Computed elastic constant C12, density and shear modulus for a set of crystals of space group P3m1

For 6 crystals of space group P3m1, the elastic constant C12, density and shear modulus were calculated with LDA in GPAW. The values are given below.

| crystal | C12 (GPa) | density (g/cm³) | shear modulus (GPa) |
|---|---|---|---|
| SrAlGeH | 42.2 | 4.291 | 44.58 |
| ZrPI | 22.7 | 5.426 | 25.54 |
| Zn2CdSe3 | 47.2 | 5.721 | 24.75 |
| MgZnSeS | 49.8 | 3.853 | 22.69 |
| MgCdS2 | 53.3 | 3.653 | 18.45 |
| Mg3TeS2 | 39.7 | 2.938 | 15.84 |

Where the shear modulus is higher, the density is mostly higher too. Against the tendency, the density of SrAlGeH is lower than that of Zn2CdSe3 (4.291 g/cm³ against 5.721 g/cm³), although SrAlGeH has the higher shear modulus (44.58 GPa against 24.75 GPa). Mean density: 3.481 g/cm³ for the 3 crystals that contain sulfur, 5.146 g/cm³ for all others.